**Volume per atom and density in a set of crystals of three elements**

The values in the following table are volume per atom and density for 12 crystals of three elements, all computed with PBE in VASP.

| crystal | structure | volume per atom (Å³) | density (g/cm³) |
|---|---|---|---|
| Sc5SbSe2 | P6/mmm | 40.43 | 2.590 |
| Li3ScPb2 | P6/mmm | 21.79 | 6.099 |
| Rb2GeBr6 | P-3m1 | 37.27 | 3.579 |
| TiHg3Sb2 | P4mm | 27.52 | 8.982 |
| SrAl3O2 | P6mm | 19.73 | 2.813 |
| Zr3C2N | P6/mmm | 15.89 | 5.429 |
| IrRuSi3 | P6_3mc | 15.24 | 8.227 |
| Li2Au3Si2 | P-4m2 | 16.41 | 9.555 |
| B2SbI3 | P-4m2 | 31.37 | 4.624 |
| KTe2C4 | P6/mmm | 21.00 | 3.867 |
| MgAl2Cl2 | P-3m1 | 25.31 | 1.957 |
| Si4BN3 | F222 | 14.37 | 2.385 |

Sc5SbSe2 has the largest volume per atom here, at 40.43 Å³, and Si4BN3 the smallest, at 14.37 Å³. In this table I see no clear relation between density and volume per atom. To get the density in g/cm³, take the mean atomic mass in u, divide it by the volume per atom in Å³, and multiply by 1.6605. The 3 crystals that contain antimony have a mean volume per atom of 33.11 Å³, the others one of 20.78 Å³.